## Minimum direct gap and effective electron mass for a set of crystals of space group Cm

Listed: minimum direct gap and effective electron mass of 13 crystals of space group Cm, computed with rSCAN in VASP. Prior to these calculations, all structures had been relaxed with r2SCAN. The mean atomic mass is not a calculated result. It follows from the formula.

<table>
<tr><th>crystal</th><th>minimum direct gap (eV)</th><th>mean atomic mass (u)</th><th>electron mass (mₑ)</th></tr>
<tr><td>HfIn4Si2GeO14</td><td>3.12</td><td>45.0</td><td>0.4</td></tr>
<tr><td>Ba2SrTi3O9</td><td>2.78</td><td>43.3</td><td>0.9</td></tr>
<tr><td>LuNb2AlO8</td><td>3.73</td><td>43.0</td><td>1.3</td></tr>
<tr><td>LaNb2AlO8</td><td>3.49</td><td>40.0</td><td>1.3</td></tr>
<tr><td>Y3Sc2AlN6</td><td>0.94</td><td>39.0</td><td>0.3</td></tr>
<tr><td>HfGa4Si2GeO14</td><td>3.57</td><td>36.8</td><td>0.4</td></tr>
<tr><td>YAlO3</td><td>2.81</td><td>32.8</td><td>0.8</td></tr>
<tr><td>Sc4HfSi2GeO14</td><td>4.99</td><td>32.3</td><td>2.4</td></tr>
<tr><td>YSc4AlN6</td><td>0.82</td><td>31.6</td><td>0.3</td></tr>
<tr><td>Al5GaP4N2</td><td>0.65</td><td>29.7</td><td>0.2</td></tr>
<tr><td>HfAl4Si2GeO14</td><td>4.68</td><td>29.1</td><td>0.5</td></tr>
<tr><td>ZrSi2GeO8</td><td>4.81</td><td>29.0</td><td>0.6</td></tr>
<tr><td>MgZnSi2O6</td><td>2.44</td><td>24.2</td><td>0.4</td></tr>
</table>

Where the minimum direct gap is larger, the effective electron mass is usually larger as well. Compare HfGa4Si2GeO14 (minimum direct gap 3.57 eV, effective electron mass 0.4 mₑ) with Ba2SrTi3O9 (minimum direct gap 2.78 eV, effective electron mass 0.9 mₑ). HfGa4Si2GeO14 has the larger minimum direct gap, yet the smaller effective electron mass.

One more exception concerns ZrSi2GeO8 and LaNb2AlO8. The minimum direct gap is larger for ZrSi2GeO8 (4.81 eV) than for LaNb2AlO8 (3.49 eV), while the effective electron mass of ZrSi2GeO8 (0.6 mₑ) is smaller than that of LaNb2AlO8 (1.3 mₑ). Going down a group in the series HfAl4Si2GeO14 4.68 eV, HfGa4Si2GeO14 3.57 eV, HfIn4Si2GeO14 3.12 eV, the minimum direct gap goes down at every step. The minimum direct gap ranges from 0.65 eV for Al5GaP4N2 to 4.99 eV for Sc4HfSi2GeO14. The 3 crystals that contain nitrogen have a mean minimum direct gap of 0.80 eV, the others a mean of 3.64 eV.